We collect here the longitudinal speed of sound and Young's modulus of 9 crystals of three elements. Each value was computed with PET-MAD-S 1.6 using UPET 0.3.1.

```json
[
  {"crystal": "NbMo2N3 (P-6m2)", "longitudinal speed of sound (km/s)": 7.8, "Young's modulus (GPa)": 450.76},
  {"crystal": "Na3ClF2 (C2/m)", "longitudinal speed of sound (km/s)": 4.8, "Young's modulus (GPa)": 43.80},
  {"crystal": "YTaC2 (R-3m)", "longitudinal speed of sound (km/s)": 6.4, "Young's modulus (GPa)": 339.67},
  {"crystal": "AlPtMo6 (Pm-3)", "longitudinal speed of sound (km/s)": 6.0, "Young's modulus (GPa)": 328.84},
  {"crystal": "CaSnSe2 (P4/mmm)", "longitudinal speed of sound (km/s)": 4.3, "Young's modulus (GPa)": 74.00},
  {"crystal": "Sc8TeSe7 (C2/m)", "longitudinal speed of sound (km/s)": 5.4, "Young's modulus (GPa)": 121.45},
  {"crystal": "W2S3O3 (C2/m)", "longitudinal speed of sound (km/s)": 4.5, "Young's modulus (GPa)": 90.26},
  {"crystal": "Hf4NbN5 (I4/mmm)", "longitudinal speed of sound (km/s)": 5.4, "Young's modulus (GPa)": 274.75},
  {"crystal": "W3S7O2 (Cmmm)", "longitudinal speed of sound (km/s)": 6.2, "Young's modulus (GPa)": 147.00}
]
```

The longitudinal speed of sound ranges from 4.3 km/s for CaSnSe2 to 7.8 km/s for NbMo2N3. The data show a tendency for the longitudinal speed of sound and the Young's modulus to move together. A crystal with a higher longitudinal speed of sound mostly has a higher Young's modulus. A counterexample is found in Na3ClF2 and CaSnSe2. With 4.8 km/s against 4.3 km/s, Na3ClF2 has the higher longitudinal speed of sound. With 43.80 GPa against 74.00 GPa, its Young's modulus is still lower than that of CaSnSe2.